The density of states near the Fermi level and work function in this table were calculated for 12 films with (110) faces with PBEsol. The calculations were run in Quantum ESPRESSO 7.5. Before these calculations, the structures were relaxed with PBE.

```
crystal       crystal structure                     film  DOS within 0.2 eV of the Fermi level (states/eV per atom)  work function (eV)
Nb(110)                     bcc                    4.7 Å                                                      1.391                 4.5
TaAlRu2(110)                  –   8 Å, Ta at the surface                                                      0.797                 5.1
AlNi(110)             CsCl type                    4.1 Å                                                      0.740                 4.8
V2CN(110)                P4/mmm                   10.3 Å                                                      0.704                 4.2
NaBi(110)                P4/mmm                   12.2 Å                                                      0.604                 3.6
TiN(110)              rock salt                    4.5 Å                                                      0.559                 3.3
HfAuPd(110)                   –  10 Å, Au at the surface                                                      0.478                 4.6
In(110)                     bcc                   21.5 Å                                                      0.453                 3.9
MnPtSb(110)                   –  11 Å, Mn at the surface                                                      0.428                 4.6
TaReSi4(110)               C2/m                    9.0 Å                                                      0.420                 4.9
ZnAu(110)             CsCl type                   13.5 Å                                                      0.313                 5.0
InP(110)              rock salt                    3.9 Å                                                      0.287                 4.7
```

Nb(110) shows the highest density of states near the Fermi level in the table (1.391 states/eV per atom), while the lowest belongs to InP(110) (0.287 states/eV per atom). For the crystals listed, the work function and the density of states near the Fermi level appear to be unrelated in any clear way.